This page gathers effective hole mass and minimum direct gap for 10 crystals of space group P-4m2. None of these numbers are measured. They come from r2SCAN+rVV10 calculations run in VASP 6.6.1.

```
crystal   hole mass (mₑ)  minimum direct gap (eV)
CdCl2                1.0                      3.3
SiSnC2               0.4                      2.3
Mg2TeS               0.6                      2.2
CdHgBr4              0.8                      2.1
Cd2SeS               0.3                      1.2
Zr3HfS8              0.4                      1.2
LiAlBr4              0.8                      1.2
GaBP2                0.2                      1.0
Zr3HfSe8             0.3                      0.7
B2PN                 0.3                      0.7
```

Crystals with a larger minimum direct gap tend to have a larger effective hole mass as well, though not in every case. Not every pair follows this. For SiSnC2 the minimum direct gap is 2.3 eV and the effective hole mass is 0.4 mₑ. For LiAlBr4 they are 1.2 eV and 0.8 mₑ. So the larger minimum direct gap here comes with the smaller effective hole mass. Crystals that contain cadmium (3 of them) have a mean effective hole mass of 0.7 mₑ, whereas the other crystals average 0.4 mₑ. The largest effective hole mass in the table belongs to CdCl2 (1.0 mₑ). The smallest effective hole mass belongs to GaBP2 (0.2 mₑ).